# Elastic constant C13, elastic constant C11, minimum optical phonon frequency and longitudinal speed of sound computed for crystals of three elements

Here are 9 crystals of three elements with their elastic constant C13, elastic constant C11, minimum optical phonon frequency and longitudinal speed of sound. The values were calculated with PET-OMat-S, using UPET.

| crystal | C13 (GPa) | C11 (GPa) | min. optical phonon at Γ (cm⁻¹) | longitudinal speed of sound (km/s) |
|---|---|---|---|---|
| NbMo3N4 (P-6m2) | 198 | 578.3 | 118.78 | 8.5 |
| TaW5Mo2 (I4/mmm) | 176 | 458.2 | 111.74 | 5.1 |
| Al2CoNi5 (I4/mmm) | 152 | 320.4 | 131.60 | 6.1 |
| NbSiC2 (P-4m2) | 149 | 295.5 | 201.55 | 7.1 |
| Co2RuSi6 (P-3m1) | 132 | 212.2 | 103.55 | 6.5 |
| AuPO2 (R-3m) | 114 | 131.2 | -330.11 | 4.3 |
| Hf2TaSi2 (P4/mbm) | 107 | 324.0 | 89.57 | 5.2 |
| YGaPt (P-62m) | 94 | 153.9 | 73.79 | 3.9 |
| Al2CuAg (R3m) | 65 | 148.1 | 68.17 | 5.2 |

There is a tendency for a higher minimum optical phonon frequency to go with a higher elastic constant C13. It is a tendency, not a strict rule. An example that does not fit is NbSiC2, whose minimum optical phonon frequency of 201.55 cm⁻¹ is higher than the 118.78 cm⁻¹ of NbMo3N4, while its elastic constant C13, at 149 GPa, is lower than the 198 GPa of NbMo3N4. Another pair that does not fit is YGaPt and AuPO2. Although YGaPt has the higher minimum optical phonon frequency, at 73.79 cm⁻¹ versus -330.11 cm⁻¹, its elastic constant C13 is lower: 94 GPa against 114 GPa for AuPO2. NbSiC2 has the highest minimum optical phonon frequency in the table, at 201.55 cm⁻¹. The lowest minimum optical phonon frequency belongs to AuPO2, at -330.11 cm⁻¹.

One point about the table: the negative entries are imaginary frequencies, written with a minus sign. If any are present, the structure is not stable in its current form.